## Mean nearest-neighbour distance and density of crystals of space group Pmmn

The table below lists mean nearest-neighbour distance and density for 12 crystals of space group Pmmn, calculated with LDA in SIESTA.

```
crystal  mean nearest-neighbour distance (Å)  density (g/cm³)
AlAg3                                 2.7908             9.23
Hg2TeS                                2.7344            10.07
AgPt                                  2.7185            16.32
Pb2AsF                                2.6559             8.79
Cu3Sn                                 2.5486             9.54
AlCu3                                 2.5226             7.83
AlNi3                                 2.4376             7.93
MoSnS4                                2.4339             4.89
ZrIN                                  2.3936             5.58
VMoS4                                 2.3390             4.67
ZrSiN2                                1.9566             6.31
Nb2O5                                 1.8706             4.63
```

The highest density in the table belongs to AgPt at 16.32 g/cm³, the lowest to Nb2O5 at 4.63 g/cm³. Mean nearest-neighbour distance and density tend to rise together: where mean nearest-neighbour distance is larger, density is usually higher.

Compare AlAg3 and AgPt: AlAg3 has the larger mean nearest-neighbour distance (2.7908 Å, 2.7185 Å), yet its density of 9.23 g/cm³ is lower than that of AgPt, 16.32 g/cm³. The mean nearest-neighbour distance of Hg2TeS is 2.7344 Å, close to 2.7185 Å for AgPt. Their density values, 10.07 g/cm³ and 16.32 g/cm³, are clearly apart. With LDA, calculated volumes are usually a little too small, which makes the densities slightly too high.